Calculations with PBE+D3(BJ) in GPAW gave the band gap and interlayer binding energy listed here for 14 sheets that contain tellurium.

```
crystal,form,band gap (eV),binding energy of the two layers (J/m²)
Pt2TeSe,"turned 180°, Se over Pt",0.00,0.84
Pt3Te2Se4,"turned 180°, Se over Te",0.00,0.68
Pt2TeS,"parallel, S over Te",0.00,0.59
WTeSe,"turned 180°, Te over a hollow",0.90,0.52
MoTe2,"turned 180°, Te over a hollow",1.01,0.50
BiSbTe3,"turned 180°, Te over Bi",0.52,0.42
ScInTe2S,"turned 180°, S over a deeper Te",0.27,0.38
HfTeS,"turned 180°, S over S",0.00,0.38
SbAsTeSe2,"parallel, Se over As",0.50,0.37
ScSbTe2Se,"parallel, Se over Sc",0.35,0.37
ZnSnTe2,"turned 180°, Te over a hollow",0.21,0.36
In2TeSe,"parallel, Se over a hollow",0.82,0.30
In2Te3,"turned 180°, Te over Te",0.00,0.22
Tl2GePbTe2,"turned 180°, Te over Te",0.00,0.21
```

Sorting the crystals by interlayer binding energy reveals no clear pattern in the band gap. The mean band gap is 0.00 eV for the 3 crystals that contain platinum and 0.42 eV for the others.